Computed lattice parameter b, density and volume per atom for a set of crystals of space group Imma that contain indium

We calculated the lattice parameter b, density and volume per atom of 6 crystals of space group Imma that contain indium with PBEsol as implemented in SIESTA 5.4.2, and the values are collected in the table. The mean atomic mass was not calculated but followed directly from the formula of each crystal.

| crystal | mean atomic mass (u) | b (Å) | density (g/cm³) | volume per atom (Å³) |
|---|---|---|---|---|
| BaIn2 | 122 | 8.480 | 6.5 | 31.48 |
| AlInO3 | 38 | 7.498 | 6.3 | 10.06 |
| LaIn2 | 123 | 7.624 | 7.4 | 27.64 |
| InGaZnO4 | 45 | 6.209 | 6.4 | 11.70 |
| YZnIn | 90 | 5.848 | 7.0 | 21.28 |
| NbInTe4 | 120 | 8.632 | 6.5 | 30.57 |

Among these crystals, the lattice parameter b reached its maximum of 8.632 Å for NbInTe4 and its minimum of 5.848 Å for YZnIn. On the whole, the volume per atom and the lattice parameter b rose together: crystals whose volume per atom was larger mostly also had a larger lattice parameter b. For YZnIn and AlInO3, the relation was reversed: YZnIn had the larger volume per atom (21.28 Å³, compared with 10.06 Å³), yet its lattice parameter b (5.848 Å) was smaller than that of AlInO3 (7.498 Å).